# A table of mean nearest-neighbour distance, elastic constant C44 and elastic constant C12 for crystals of four elements

The table lists the mean nearest-neighbour distance, elastic constant C44 and elastic constant C12 of 9 crystals of four elements, all calculated with PBEsol in the unnamed plane-wave code.

| crystal | mean nearest-neighbour distance (Å) | C44 (GPa) | C12 (GPa) |
|---|---|---|---|
| Zn2AlInO5 (P6_3/mmc) | 1.947 | 48.21 | 134.56 |
| NbVBC (P3m1) | 1.969 | 226.24 | 199.91 |
| Nb2CoNi2Si4 (P3m1) | 2.346 | 73.31 | 143.62 |
| AlAgHg2S4 (I-42m) | 2.368 | 24.35 | 59.76 |
| LiAl3As2Se2 (P-4m2) | 2.445 | 25.32 | 19.85 |
| Al3GaInAs5 (R3m) | 2.468 | 32.41 | 42.51 |
| Al3Ga2InSb6 (P3m1) | 2.674 | 21.61 | 35.28 |
| BaAl2AuGe (I4mm) | 2.733 | 53.02 | 51.92 |
| Cs2AuPBr6 (P4/mmm) | 2.808 | 8.97 | 24.61 |

The mean nearest-neighbour distance ranges from 1.947 Å for Zn2AlInO5 up to 2.808 Å for Cs2AuPBr6. Crystals with a larger mean nearest-neighbour distance tend to have a lower elastic constant C12. Not every pair fits, however. Compared with LiAl3As2Se2, BaAl2AuGe has the larger mean nearest-neighbour distance, 2.733 Å against 2.445 Å, and still its elastic constant C12 of 51.92 GPa is higher than the 19.85 GPa of LiAl3As2Se2. For Nb2CoNi2Si4 and AlAgHg2S4, the mean nearest-neighbour distances nearly agree at 2.346 Å and 2.368 Å, while the elastic constants C12, 143.62 GPa and 59.76 GPa, are clearly apart.

Calculations like these cannot confirm that every one of these crystals is obtainable, and a number of them exist only on paper.